Calculated volume per atom and density of crystals with the fluorite structure

For 7 crystals with the fluorite structure, the following table gives the volume per atom and density as calculated with PBE in the unnamed plane-wave code. We take the mean atomic mass directly from the formula rather than from the calculations.

```
crystal	volume per atom (Å³)	density (g/cm³)	mean atomic mass (u)
TiHg2	23.1	10.7	150
CdSn2	29.4	6.6	117
TaGe2	20.6	8.8	109
WSi2	17.0	7.8	80
SiGe2	20.1	4.8	58
MnAl2	16.0	3.8	36
NiN2	8.4	5.7	29
```

The volume per atom ranges from 8.4 Å³ for NiN2 to 29.4 Å³ for CdSn2. On the whole, the mean atomic mass rises with the volume per atom, with some exceptions. An exception is CdSn2: its volume per atom of 29.4 Å³ is larger than that of TiHg2 (23.1 Å³), while its mean atomic mass of 117 u is lower than that of TiHg2 (150 u).